For 13 phosphorus-doped crystals, the substitution energy and maximum gap near the Fermi level were calculated with r2SCAN in GPAW 26.7.0. The values are collected in the following table.

```
crystal     crystal structure                     defect  substitution energy (eV)  max. gap near the Fermi level (eV)
MgCdS2                   P3m1  P-doped, cell of 36 atoms                     3.386                                1.55
Al2Se3                     R3  P-doped, cell of 40 atoms                     0.986                                1.78
Zn6TeSe3S2                 Pm  P-doped, cell of 24 atoms                     1.823                                1.56
TiSi4C5                    Cm  P-doped, cell of 30 atoms                     1.222                                1.70
Si3As4                  P-43m  P-doped, cell of 28 atoms                    −0.105                                0.64
ZrSeS                    Imma  P-doped, cell of 24 atoms                     2.347                                0.24
GeC                      P3m1  P-doped, cell of 30 atoms                     1.957                                1.94
Cd3Se2S                    R3  P-doped, cell of 24 atoms                     2.477                                1.09
MgZnSe2                  P3m1  P-doped, cell of 36 atoms                     2.582                                2.17
GeN2                     Pa-3  P-doped, cell of 24 atoms                     2.491                                1.99
TiSn3S8                  R-3m  P-doped, cell of 24 atoms                     2.209                                0.58
AlIn2As3                I-4m2  P-doped, cell of 30 atoms                    −0.048                                0.83
PbS                 rock salt  P-doped, cell of 32 atoms                     1.979                                0.41
```

The maximum gap near the Fermi level ranges from 0.24 eV for P-doped ZrSeS to 2.17 eV for P-doped MgZnSe2. No clear trend connects the maximum gap near the Fermi level with the substitution energy among these crystals. Although the maximum gap near the Fermi level of P-doped MgCdS2 (1.55 eV) is close to that of P-doped Zn6TeSe3S2 (1.56 eV), their substitution energy differs clearly: 3.386 eV against 1.823 eV.